Calculations with PET-MAD-S 1.6 in UPET were carried out for 17 crystals that contain zirconium. The table gives the resulting shear modulus, transverse speed of sound and bulk modulus. The mean atomic mass is not a product of the calculations. It is fixed by the chemical formula.

```
crystal             shear modulus (GPa)  mean atomic mass (u)  transverse speed of sound (km/s)  bulk modulus (GPa)
ZrHfRe4 (P6_3mc)                   40.7                   169                             1.580                 159
Zr2W3MoN6 (Cm)                    157.2                    76                             3.663                 283
CsRbZrF6 (P-3m1)                   13.4                    47                             1.778                  28
ZrZn3 (Cu3Au type)                 55.3                    72                             2.756                 103
Zr3Mo3C2N4 (P-3m1)                129.2                    53                             4.125                 253
Zr5TiN6 (C2/m)                    133.4                    49                             4.394                 213
Li2ZrWO6 (R3)                      77.2                    38                             3.590                 118
ZrN (rock salt)                   132.2                    53                             4.289                 209
Sc4Zr2VTe2 (Amm2)                  37.4                    74                             2.607                  70
Zr3Hf3C4N2 (P321)                 138.1                    74                             3.749                 219
ZrHf5C5N (Cm)                     170.5                    88                             3.810                 220
Zr3TaSi2Ge2 (Pm)                   79.6                    82                             3.197                 137
Zr5HfN4 (Pm)                       94.7                    69                             3.480                 147
Zr4VC5 (R-3m)                     159.3                    48                             4.971                 217
ZrTi2MoC4 (P2/m)                  160.4                    41                             5.040                 254
ZrHf4C5 (Immm)                    171.5                    87                             3.883                 215
ZrSnSe2S2 (Cm)                     23.2                    72                             2.222                  40
```

ZrHf4C5 shows the highest shear modulus, 171.5 GPa, whereas CsRbZrF6 shows the lowest, 13.4 GPa. In most cases, a crystal with a higher bulk modulus also has a higher shear modulus. Comparing Zr2W3MoN6 with ZrHf4C5 gives a counterexample. The bulk modulus is higher for Zr2W3MoN6 (283 GPa against 215 GPa), while the shear modulus is lower (157.2 GPa against 171.5 GPa). Of the crystals in the table, 6 contain carbon. Their mean shear modulus is 154.8 GPa, while that of the other crystals is 76.8 GPa.